Table of ionisation energy, electron affinity and mean nearest-neighbour distance for sheets that contain germanium

For 9 sheets that contain germanium, the table gives the ionisation energy, electron affinity and mean nearest-neighbour distance as we calculate them with PBE, using GPAW.

| crystal | ionisation energy (eV) | electron affinity (eV) | mean nearest-neighbour distance (Å) |
|---|---|---|---|
| GeI2 | 5.98 | 3.87 | 3.03 |
| GeBiSbTe2Se2 | 5.54 | 4.65 | 2.91 |
| GeBiSbS4 | 5.91 | 4.91 | 2.68 |
| Ge4Se3S | 4.58 | 3.38 | 2.49 |
| GeAs | 5.23 | 3.82 | 2.48 |
| GeSnS4 | 6.57 | 5.58 | 2.47 |
| SiGeSn2Se2S6 | 6.26 | 5.68 | 2.44 |
| Si5GeAs3P3 | 5.60 | 3.88 | 2.33 |
| Si5GeP6 | 5.83 | 4.00 | 2.29 |

The electron affinity is largest for SiGeSn2Se2S6, at 5.68 eV, and smallest for Ge4Se3S, at 3.38 eV. Sorting the rows by ionisation energy shows that the electron affinity mostly grows along with it, so a higher ionisation energy tends to mean a larger electron affinity. The tendency does not hold for GeI2 and GeBiSbTe2Se2. Although GeI2 has the higher ionisation energy of the two, 5.98 eV against 5.54 eV, its electron affinity of 3.87 eV is smaller than the 4.65 eV of GeBiSbTe2Se2. Among the crystals that contain sulfur, 4 in all, the mean electron affinity is 4.89 eV. For the rest it is 4.04 eV.